The following table presents calculated values of the electron affinity and minimum direct gap for 7 films that contain hafnium. The calculations were performed in the unnamed code with r2SCAN. Structural relaxation had been carried out beforehand with PBEsol, and the resulting structures were used without further change.

```
crystal            crystal structure                     film  electron affinity (eV)  minimum direct gap (eV)
HfO2(001)                          –   10 Å, O at the surface                    3.40                    4.208
HfSiO4(100)                   Pmn2_1                    8.9 Å                    2.24                    3.749
HfTiO4(001)                     C2/m                   14.4 Å                    3.41                    3.301
Hf2SeO3(001)                       –  10 Å, Se at the surface                    4.28                    2.804
HfSe2(001)                    P2_1/c                   16.2 Å                    4.41                    1.291
HfTiSe4(010)                      Pc                   19.4 Å                    5.50                    0.684
Hf2CoCuGe2(11-20)                R3m                    4.1 Å                    3.84                    0.224
```

Crystals with a larger minimum direct gap tend to have a smaller electron affinity, although the relation is not strict. Compared with Hf2CoCuGe2(11-20), HfSe2(001) has the larger minimum direct gap (1.291 eV against 0.224 eV) and nevertheless the larger electron affinity (4.41 eV against 3.84 eV), contrary to the tendency. Of the crystals in the table, HfTiSe4(010) has the largest electron affinity (5.50 eV) and HfSiO4(100) the smallest (2.24 eV).